### Data brief: mean nearest-neighbour distance and minimum optical phonon frequency of crystals of two elements

Each row is one of 16 crystals of two elements. The columns give mean nearest-neighbour distance and minimum optical phonon frequency. Every value was calculated with rVV10, using the unnamed plane-wave code.

| crystal | structure | mean nearest-neighbour distance (Å) | min. optical phonon at Γ (cm⁻¹) |
|---|---|---|---|
| CrS2 | P-3m1 | 2.37 | 176.8 |
| AlCu | WC type | 2.60 | 169.5 |
| GeS2 | Ibam | 2.27 | 82.1 |
| TiTe2 | R3m | 2.82 | 64.0 |
| H4C5 | P2_1/c | 1.13 | 59.0 |
| CO2 | Cmce | 1.17 | 56.6 |
| HC2 | P2_1/c | 1.20 | 38.8 |
| H5C7 | P2_1 | 1.14 | 36.3 |
| PdS2 | Pbca | 2.20 | 28.9 |
| AlS | P6_3/mmc | 2.34 | 27.2 |
| SnS2 | R-3m | 2.62 | 24.9 |
| TiS2 | P6_3/mmc | 2.46 | 24.5 |
| ZrS2 | R-3m | 2.59 | 20.0 |
| WSe2 | Pmn2_1 | 2.59 | 13.1 |
| PbS2 | R-3m | 2.80 | -40.6 |
| AuO2 | Fd-3m | 2.14 | -340.6 |

TiTe2 has the largest mean nearest-neighbour distance in the table: 2.82 Å. H4C5 has the smallest: 1.13 Å. The minimum optical phonon frequency and the mean nearest-neighbour distance show no clear relation in this table.

The table lists imaginary frequencies as negative values. Any imaginary frequency means this form of the structure is not stable.